### Computed density and volume per atom of crystals of space group C2/m

The table lists the density and volume per atom of 10 crystals of space group C2/m, calculated with SevenNet-l3i5 in SevenNet. We obtain the mean atomic mass from the formula, not from the calculations.

```
crystal     density (g/cm³)  mean atomic mass (u)  volume per atom (Å³)
PtRu2                 15.21                 132.4                 14.46
LuZrAu4               14.74                 175.7                 19.80
NiCu6                  8.96                  62.9                 11.64
Co2NiSn2S2             7.07                  68.3                 16.05
Zr6CN5                 6.99                  52.4                 12.46
Ba2CaB2O6              4.54                  39.3                 14.39
Mg3ZnO4                4.29                  25.3                  9.79
Li2AlNiO4              4.02                  20.4                  8.44
Li2O3                  2.12                  12.4                  9.71
K8LiAlP4               1.51                  33.6                 37.07
```

K8LiAlP4 has the largest volume per atom in the table, 37.07 Å³, and Li2AlNiO4 the smallest, 8.44 Å³. In most pairs of crystals, the one with the higher mean atomic mass also has the larger volume per atom. PtRu2 and K8LiAlP4 go against this tendency: PtRu2 has the higher mean atomic mass (132.4 u against 33.6 u), yet its volume per atom is smaller (14.46 Å³ against 37.07 Å³).